### Zinc-doped crystals compared by distance to the site's neighbours, change in volume per atom and substitution energy

This table gives calculated distance to the site's neighbours, change in volume per atom and substitution energy of 9 zinc-doped crystals. The calculations were done with PET-OMAD-S in UPET 0.3.1.

| crystal | crystal structure | defect | mean distance to neighbours (Å) | change in volume (%) | substitution energy (eV) |
|---|---|---|---|---|---|
| GaAl3N4 | Pm | Zn-doped, cell of 32 atoms | 2.0014 | 1.04 | 3.77 |
| NiPdSi | P-62m | Zn-doped, cell of 27 atoms | 2.4206 | 0.67 | 1.67 |
| KCu4As2 | R-3m | Zn-doped, cell of 28 atoms | 2.4847 | 0.21 | 0.91 |
| SrPd2As2 | P4/mmm | Zn-doped, cell of 30 atoms | 2.6029 | 0.29 | 0.47 |
| In2Pt | antifluorite | Zn-doped, cell of 24 atoms | 2.7142 | −1.21 | 0.46 |
| GaInAsP | R3m | Zn-doped, cell of 28 atoms | 2.4363 | −0.51 | 0.38 |
| Ta3Al5 | P4/mmm | Zn-doped, cell of 32 atoms | 2.8262 | −0.31 | 0.09 |
| La2Mg17 | P6_3/mmc | Zn-doped, cell of 38 atoms | 3.1539 | −1.26 | −0.12 |
| Al3Cu2 | P-3m1 | Zn-doped, cell of 30 atoms | 2.4992 | −0.38 | −0.13 |

No crystal in the table exceeds the distance to the site's neighbours of Zn-doped La2Mg17, 3.1539 Å, and none falls below that of Zn-doped GaAl3N4, 2.0014 Å. A higher substitution energy tends to come with a smaller distance to the site's neighbours. Zn-doped SrPd2As2 and Zn-doped GaInAsP go against this. Zn-doped SrPd2As2 has the higher substitution energy (0.47 eV against 0.38 eV), yet its distance to the site's neighbours, 2.6029 Å, is larger than that of Zn-doped GaInAsP, 2.4363 Å.

Each defect is neutral. Its energy assumes that atoms are exchanged with the pure elements.